For 10 crystals of two elements, the table reports the density of states near the Fermi level and Fermi velocity as calculated with G0W0@PBEsol in VASP 6.6.1. A separate method, r2SCAN, supplies the relaxed crystal structures used here. Unlike the other columns, the mean atomic mass follows directly from the formula, not from the calculations.

| crystal | DOS within 0.2 eV of the Fermi level (states/eV per atom) | mean atomic mass (u) | mean Fermi velocity (×10⁵ m/s) |
|---|---|---|---|
| TiRh (P4/mmm) | 1.06 | 75.39 | 3.734 |
| NbC (WC type) | 0.84 | 52.46 | 3.478 |
| Cr2Al (I4/mmm) | 0.84 | 43.66 | 2.699 |
| NbS (NiAs type) | 0.67 | 62.48 | 5.651 |
| HfBe2 (P6/mmm) | 0.51 | 65.50 | 5.352 |
| CoSi2 (fluorite) | 0.36 | 38.37 | 6.917 |
| ZrN (rock salt) | 0.32 | 52.62 | 10.738 |
| AlPd (CsCl type) | 0.31 | 66.70 | 10.537 |
| TaC (rock salt) | 0.29 | 96.48 | 10.355 |
| NiSi2 (fluorite) | 0.29 | 38.29 | 5.047 |

The Fermi velocity ranges from 2.699 ×10⁵ m/s for Cr2Al to 10.738 ×10⁵ m/s for ZrN. The density of states near the Fermi level and the Fermi velocity mostly run in opposite directions: a higher density of states near the Fermi level usually comes with a lower Fermi velocity. One exception involves CoSi2 and NiSi2. The density of states near the Fermi level of CoSi2 (0.36 states/eV per atom) exceeds that of NiSi2 (0.29 states/eV per atom), while its Fermi velocity (6.917 ×10⁵ m/s) is higher than that of NiSi2 (5.047 ×10⁵ m/s).